## Crystals that contain silver: elastic constant C33, bulk modulus and mean nearest-neighbour distance

For 7 crystals that contain silver we calculated the elastic constant C33, bulk modulus and mean nearest-neighbour distance with PET-OMat-S in UPET. The values are set out in the following table.

```
crystal	structure	C33 (GPa)	bulk modulus (GPa)	mean nearest-neighbour distance (Å)
ThLaAg4	P6/mmm	69.4	64.56	2.982
InAgSn	P3m1	86.0	44.40	2.983
TiAl4Ag2Mo	P4/mmm	136.3	111.38	2.727
Ti2AgPt	P4/mmm	189.0	134.49	2.788
CoCu5Ag2	P3m1	205.2	127.14	2.566
Al3CoAg	P3m1	209.9	110.51	2.497
Cu2AgRh	P3m1	230.4	144.76	2.602
```

- The mean nearest-neighbour distance ranges from 2.497 Å for Al3CoAg to 2.983 Å for InAgSn.
- Broadly, mean nearest-neighbour distance and elastic constant C33 move in opposite directions: where the mean nearest-neighbour distance is larger, the elastic constant C33 is usually lower.
- Compare InAgSn with ThLaAg4: mean nearest-neighbour distance 2.983 Å against 2.982 Å, elastic constant C33 86.0 GPa against 69.4 GPa. Here the larger mean nearest-neighbour distance comes with a higher elastic constant C33, contrary to the tendency.